### Computed minimum direct gaps for crystals that contain germanium

This table brings together 7 crystals that contain germanium and reports their minimum direct gaps, which we compute with HSE06@PBE in GPAW. A prior relaxation with r2SCAN+D3(BJ) supplies the crystal structures for these calculations. We derive the mean atomic mass from the formula rather than from the calculations.

```
crystal          mean atomic mass (u)  minimum direct gap (eV)
GeSnBi4Te8 (Cm)                146.29                     0.28
Ge3Se2S4 (P-1)                  56.01                     1.17
Ge2H2O3 (R-3)                   27.90                     6.38
GeC (P6_3/mmc)                  42.32                     1.97
MgGeO3 (P4mm)                   28.99                     4.34
GeAsSe (Pnna)                   75.51                     2.44
MgGeO3 (R-3)                    28.99                     6.05
```

On the whole, the minimum direct gap falls as the mean atomic mass rises: where the mean atomic mass is higher, the minimum direct gap is mostly smaller. GeAsSe and Ge3Se2S4 run against this trend: GeAsSe has the higher mean atomic mass (75.51 u against 56.01 u), yet its minimum direct gap is larger, 2.44 eV against 1.17 eV.